# Calculated band gaps for crystals of space group P3m1 that contain sulfur

Listed here are 9 crystals of space group P3m1 that contain sulfur with their band gaps. These are calculated values, obtained with WC in SIESTA 5.4.2, not measurements. Before these calculations, the structures had been relaxed with another method, PBE. The mean atomic mass needs no calculation of this kind, since it is fixed by the formula of each crystal.

| crystal | band gap (eV) | mean atomic mass (u) |
|---|---|---|
| CaBe2CS | 1.200 | 20.4 |
| Mg3TeSeS | 1.404 | 51.9 |
| Mg3HgSeS3 | 1.312 | 56.1 |
| Zn2HgSeS2 | 0.000 | 79.1 |
| Zn2PbSeS2 | 0.383 | 80.2 |
| MgZn3S4 | 2.255 | 43.6 |
| Zn2CdSeS2 | 0.569 | 64.4 |
| ZnCuSeS | 0.000 | 60.0 |
| InCuSeS | 0.000 | 72.3 |

As a rule, crystals with a larger band gap have a lower mean atomic mass, though the tendency is not strict. Mg3TeSeS and CaBe2CS show an exception. The band gap is larger for Mg3TeSeS (1.404 eV, against 1.200 eV for CaBe2CS), yet the mean atomic mass of Mg3TeSeS is higher: 51.9 u against 20.4 u. For the 3 crystals that contain magnesium, the mean band gap comes to 1.657 eV. The remaining crystals give a mean of 0.359 eV.